## Calculated mean nearest-neighbour distance and surface energy of films that contain copper

For 12 films that contain copper, the mean nearest-neighbour distance and surface energy were calculated with MACE-MPA-0, using MACE, and the results are collected in the following table.

```
crystal           crystal structure    film  mean nearest-neighbour distance (Å)  surface energy (J/m²)
TaCu(11-20)                    R-3m   8.4 Å                                 2.64                    1.8
Zr2Cu(110)                   I4/mmm   4.5 Å                                 2.71                    1.5
GaCuTeSe(010)                    Cc  12.5 Å                                 2.46                    0.3
AlNiCu(010)                      Cm   4.1 Å                                 2.45                    1.7
Cu2GeSe3(100)                  Imm2   7.9 Å                                 2.40                    0.3
Ni3Cu2Sn2(001)                 C2/m  14.5 Å                                 2.46                    1.0
NiCu2Sn(100)                   Pmmn   6.4 Å                                 2.59                    0.9
CuBiSeO(100)                 P4/nmm   5.9 Å                                 2.33                    0.4
ZnCu(110)                 CsCl type   6.3 Å                                 2.55                    1.0
Cu3SbSe4(100)                 I-42m  14.3 Å                                 2.43                    0.5
AlInCu2O4(10-10)              P-3m1  10.6 Å                                 1.90                    0.4
AlCuAg(100)                    I4mm   4.7 Å                                 2.58                    1.2
```

The table shows a broad tendency for the mean nearest-neighbour distance to follow the surface energy: where the surface energy is higher, the mean nearest-neighbour distance is usually larger too. AlNiCu(010) departs from this trend. Its surface energy is higher than that of NiCu2Sn(100) (1.7 J/m² against 0.9 J/m²), yet its mean nearest-neighbour distance is smaller (2.45 Å against 2.59 Å). Another such case is that of Cu3SbSe4(100) and GaCuTeSe(010). The surface energy of Cu3SbSe4(100), 0.5 J/m², is higher than that of GaCuTeSe(010), 0.3 J/m², whereas the mean nearest-neighbour distance of Cu3SbSe4(100) (2.43 Å) is smaller than that of GaCuTeSe(010) (2.46 Å).